# Results for point defects in crystals that contain antimony: change in volume per atom, substitution energy and distance to the site's neighbours

Below are the calculated change in volume per atom, substitution energy and distance to the site's neighbours of 8 point defects in crystals that contain antimony. The calculations used rev-vdW-DF2 as implemented in VASP.

\begin{tabular}{lrrrrr}
\hline
crystal & crystal structure & defect & change in volume (\%) & substitution energy (eV) & mean distance to neighbours (Å) \\
\hline
BSbN2 & P-3m1 & O-doped, cell of 32 atoms & -1.3 & -3.0 & 2.0913 \\
GeSb2Te2S2 & R3m & Si-doped, cell of 28 atoms & -1.7 & 0.2 & 2.7014 \\
Sb4Te5Se & R3m & S-doped, cell of 40 atoms & -0.4 & 0.0 & 2.7389 \\
GeSb2Te2Se2 & R3m & Al-doped, cell of 28 atoms & -0.8 & -0.3 & 2.8538 \\
GeSb2Te3S & R3m & Cd-doped, cell of 28 atoms & -1.0 & -0.3 & 3.0498 \\
Sb4Te3Se3 & P-1 & Sn-doped, cell of 30 atoms & -0.3 & -0.2 & 3.0529 \\
PbSb2Te4 & R-3m & Br-doped, cell of 28 atoms & 0.5 & -0.2 & 3.0669 \\
SnBiSbTe4 & R3m & Pb-doped, cell of 28 atoms & -0.7 & -0.1 & 3.2189 \\
\hline
\end{tabular}

On the whole, distance to the site's neighbours and change in volume per atom rise together in this table: where the distance to the site's neighbours is larger, the change in volume per atom is mostly larger too. The comparison of Cd-doped GeSb2Te3S with S-doped Sb4Te5Se runs against the tendency: the distance to the site's neighbours of Cd-doped GeSb2Te3S is larger (3.0498 Å against 2.7389 Å), whereas its change in volume per atom is smaller (-1.0 % against -0.4 %). The largest change in volume per atom in the table belongs to Br-doped PbSb2Te4 (0.5 %), the smallest to Si-doped GeSb2Te2S2 (-1.7 %). All defects considered here are neutral. Their energies refer to atoms exchanged with the pure elements.